## Computed values of net spin moments per atom across crystals that contain manganese

Calculations with r2SCAN in VASP 6.6.1 were carried out for 14 crystals that contain manganese. The table gives the resulting net spin moments per atom. The atomic positions and cell parameters were fixed at the result of a preceding relaxation with PBE+U. The column for mean atomic mass is computed from the formula of each crystal and is independent of the method used.

| crystal | structure | mean atomic mass (u) | net moment per atom (μB) |
|---|---|---|---|
| K2Na4Mn3O6 | C2/c | 28.73 | 0.00 |
| MnFeBO4 | Pnma | 26.51 | 0.00 |
| MnInO2 | Pna2_1 | 50.44 | 0.00 |
| Mn4Fe3SnO12 | Im-3 | 34.90 | 0.00 |
| ZrMnSiO5 | P-1 | 31.78 | 0.00 |
| MnPbBiO5 | C2/m | 68.89 | 0.25 |
| CaMg2Mn2O7 | Cmc2_1 | 25.88 | 0.50 |
| KMnOF3 | Pbam | 27.84 | 0.50 |
| Mn5Sb3O14 | P31m | 39.27 | 0.73 |
| LiMn4Ni3O12 | R-3 | 29.74 | 0.85 |
| Li2Mn9O19 | C2/m | 27.08 | 0.90 |
| SrMn2O4 | Pnma | 37.36 | 1.14 |
| Mn3NiSiO7 | P6_3 | 30.30 | 1.25 |
| CaMn6O8 | Fm-3m | 33.18 | 1.73 |

No clear relation between the net spin moment per atom and the mean atomic mass can be seen in this table.